Below are minimum direct gap, formation energy and volume per atom for 12 crystals of four elements. The values come from vdW-DF-C09 calculations run in SIESTA.

| crystal | structure | minimum direct gap (eV) | formation energy (eV/atom) | volume per atom (Å³) |
|---|---|---|---|---|
| HfCdMoO6 | P312 | 2.255 | -2.550 | 12.561 |
| Li2TaSbO6 | R3 | 2.981 | -2.326 | 10.603 |
| SnPb4TeSe4 | R3m | 0.328 | -0.553 | 29.709 |
| CsKMgSe2 | P-4m2 | 1.762 | -1.006 | 33.735 |
| V2CuHO6 | R3 | 0.520 | -1.904 | 9.133 |
| InSbTeSe2 | R3m | 0.321 | -0.318 | 28.078 |
| TiSiPb2O6 | P4/mmm | 1.065 | -2.374 | 11.311 |
| Ba2HfTiO6 | Fm-3m | 2.421 | -3.621 | 13.503 |
| AlGaIn2O6 | P-6m2 | 1.892 | -2.271 | 11.511 |
| NaLaTi2O6 | P4/mmm | 2.194 | -3.367 | 11.649 |
| BaNa2SiTe4 | I-42m | 1.028 | -0.891 | 33.856 |
| GaIn2AsP2 | I-4m2 | 0.375 | -0.207 | 24.970 |

GaIn2AsP2 has the highest formation energy in the table, -0.207 eV/atom. Ba2HfTiO6 has the lowest, -3.621 eV/atom. Sorting by minimum direct gap brings out an inverse trend. A larger minimum direct gap generally means a lower formation energy. The tendency does not always hold. For Li2TaSbO6, the minimum direct gap is larger than for NaLaTi2O6 (2.981 eV against 2.194 eV), and still its formation energy is higher (-2.326 eV/atom against -3.367 eV/atom).